# A table of mean nearest-neighbour distance and band gap for crystals that contain hafnium

Here we present mean nearest-neighbour distance and band gap for 11 crystals that contain hafnium, all calculated with SCAN+rVV10 in VASP.

| crystal | mean nearest-neighbour distance (Å) | band gap (eV) |
|---|---|---|
| MgHfN2 (P3m1) | 2.063 | 2.81 |
| HfSi5N8 (I-4) | 1.750 | 3.95 |
| HfSiO4 (I4_1/amd) | 1.698 | 6.00 |
| HfSe2 (Pca2_1) | 2.622 | 1.05 |
| HfS2 (CdI2 type) | 2.529 | 1.29 |
| HfO2 (rutile) | 2.068 | 4.42 |
| HfVF6 (Fm-3m) | 1.989 | 2.21 |
| HfO2 (P4_2/nmc) | 2.036 | 5.26 |
| HfCdO3 (R-3) | 2.064 | 3.50 |
| HfSiO4 (F-43m) | 1.666 | 5.21 |
| Hf3PbO8 (Immm) | 2.074 | 1.84 |

HfSe2 shows the largest mean nearest-neighbour distance in the table, at 2.622 Å, while HfSiO4 (F-43m) shows the smallest, at 1.666 Å. Crystals with a larger mean nearest-neighbour distance tend to have a smaller band gap. For HfO2 (rutile) and HfVF6 the pattern is reversed: HfO2 (rutile) leads in mean nearest-neighbour distance (2.068 Å against 1.989 Å), yet its band gap is larger (4.42 eV against 2.21 eV). For HfO2 (P4_2/nmc) and Hf3PbO8, the mean nearest-neighbour distance is almost the same (2.036 Å and 2.074 Å), while the band gap differs markedly (5.26 eV and 1.84 eV).